Computed electron affinity, ionisation energy, surface energy and band gap of selected films with (001) faces that contain oxygen

Listed are 16 films with (001) faces that contain oxygen together with their electron affinity, ionisation energy, surface energy and band gap. The values were calculated in CP2K with PBE.

| crystal | crystal structure | film | electron affinity (eV) | ionisation energy (eV) | surface energy (J/m²) | band gap (eV) |
|---|---|---|---|---|---|---|
| MgO(001) | rock salt | 10.5 Å | 1.5 | 5.023 | 0.95 | 3.53 |
| LaScO3(001) | Pnma | 8.6 Å | 1.9 | 5.380 | 1.16 | 3.48 |
| MgHf2O5(001) | Cmcm | 5.2 Å | 2.3 | 5.573 | 1.70 | 3.31 |
| PbCO3(001) | Pnma | 8.6 Å | 2.7 | 5.844 | 0.28 | 3.14 |
| GaBiO3(001) | C2/m | 20.7 Å | 3.2 | 4.966 | 0.28 | 1.78 |
| Al2O3(001) | C2/m | 5.5 Å | 3.6 | 6.562 | 0.99 | 2.95 |
| ZrTiO4(001) | P2/c | 10.2 Å | 3.9 | 6.182 | 0.97 | 2.32 |
| HfTiO4(001) | P2/c | 7.6 Å | 4.1 | 6.554 | 1.33 | 2.43 |
| HfSnO4(001) | P2/c | 5.3 Å | 4.3 | 6.002 | 1.20 | 1.72 |
| Hf2S3O(001) | P2_1 | 6.6 Å | 4.3 | 5.890 | 0.61 | 1.60 |
| TaNO(001) | C2/m | 19.3 Å | 4.4 | 6.159 | 1.14 | 1.73 |
| Al2Ge2O7(001) | C2/c | 13.7 Å | 4.7 | 7.853 | 1.16 | 3.18 |
| BiAsO4(001) | I4_1/a | 5.9 Å | 5.0 | 7.372 | 0.43 | 2.39 |
| MgGeO3(001) | C2/m | 17.2 Å | 5.1 | 6.342 | 1.38 | 1.28 |
| GeO2(001) | Pbcn | 7.3 Å | 5.4 | 7.399 | 1.15 | 1.95 |
| GeSnO4(001) | P2_1/c | 9.9 Å | 7.1 | 7.666 | 1.27 | 0.57 |

The band gap and the electron affinity tend to move in opposite directions: where the band gap is larger, the electron affinity is mostly smaller. One departure from this pattern concerns Al2Ge2O7(001) and GaBiO3(001). The band gap of Al2Ge2O7(001) is larger (3.18 eV against 1.78 eV), while its electron affinity is larger (4.7 eV against 3.2 eV). With 3.53 eV, MgO(001) shows the largest band gap of the set, while GeSnO4(001), with 0.57 eV, shows the smallest. For the subset of 4 crystals that contain germanium, the average band gap amounts to 1.75 eV, whereas the other crystals give an average of 2.53 eV.